**Calculated effective electron masses for crystals that contain carbon**

This table covers 12 crystals that contain carbon. Its columns give the effective electron masses. The numbers come from PBEsol calculations run in GPAW. Before these calculations, the structures were relaxed. The method used for that step was r2SCAN. The mean atomic mass was not computed by the program. It is simply worked out from the formula.

\begin{tabular}{lrr}
\hline
crystal & electron mass (mₑ) & mean atomic mass (u) \\
\hline
MnZnC2O6 (R-3) & 1.63 & 24.03 \\
Si3CO8 (Fmm2) & 1.08 & 18.69 \\
SiCO4 (P-6m2) & 0.88 & 17.35 \\
CdCO3 (R-3c) & 0.58 & 34.48 \\
MgCdC2S6 (R-3) & 0.49 & 35.31 \\
BeAl2C2 (P-3m1) & 0.40 & 17.40 \\
CaAl2C2 (P-3m1) & 0.38 & 23.61 \\
Cs2PtC2 (P-3m1) & 0.34 & 96.98 \\
Ge7C5 (R3) & 0.32 & 47.37 \\
HfSiC2 (P6\_3mc) & 0.31 & 57.65 \\
Rb2PtC2 (P-3m1) & 0.29 & 78.01 \\
K2PtC2 (P-3m1) & 0.26 & 59.46 \\
\hline
\end{tabular}

A pattern appears when we sort by mean atomic mass. As the mean atomic mass becomes higher, the effective electron mass mostly becomes smaller. Some crystals may break the pattern. Be careful with this trend. For MnZnC2O6, the mean atomic mass is 24.03 u and the effective electron mass is 1.63 mₑ. For BeAl2C2, the mean atomic mass is 17.40 u and the effective electron mass is 0.40 mₑ. Here the higher mean atomic mass comes with an effective electron mass that is larger. Now split the table into two groups. 4 crystals contain oxygen. Their mean effective electron mass is 1.04 mₑ. The remaining crystals have a mean effective electron mass of 0.35 mₑ. Which crystal has the largest effective electron mass? The answer is MnZnC2O6, with 1.63 mₑ. The smallest effective electron mass is found for K2PtC2, with 0.26 mₑ.